### Data on change in volume per atom and substitution energy for point defects in crystals that contain tantalum

Covered here: 9 point defects in crystals that contain tantalum, each with its change in volume per atom and substitution energy as calculated by PBEsol in the unnamed plane-wave code.

| crystal | crystal structure | defect | change in volume (%) | substitution energy (eV) |
|---|---|---|---|---|
| TaMoCN | P-6m2 | O-doped, cell of 32 atoms | 0.95 | -1.3 |
| Ta2VC3 | Immm | Pb-doped, cell of 30 atoms | 2.67 | 8.2 |
| TaNi5 | F-43m | Fe-doped, cell of 24 atoms | 0.48 | 0.6 |
| Ti3TaSi8 | Cm | Hf-doped, cell of 24 atoms | 1.61 | 0.1 |
| ZrTa4C5 | C2/m | Mo-doped, cell of 30 atoms | -0.41 | 1.5 |
| TaGe2 | P6_222 | Sb-doped, cell of 27 atoms | 1.72 | 1.0 |
| TaAgS3 | Cmcm | Nb-doped, cell of 30 atoms | -0.03 | 0.0 |
| Ta2WMoC4 | Amm2 | S-doped, cell of 24 atoms | 2.79 | -1.2 |
| Ta2RuW | P4/mmm | Mo-doped, cell of 32 atoms | -0.35 | 0.9 |

S-doped Ta2WMoC4 has the largest change in volume per atom in the table, at 2.79 %, and Mo-doped ZrTa4C5 the smallest, at -0.41 %. Comparing change in volume per atom with substitution energy across the entries reveals no clear pattern.

Each defect is neutral, and its energy assumes atoms exchanged with the pure elements.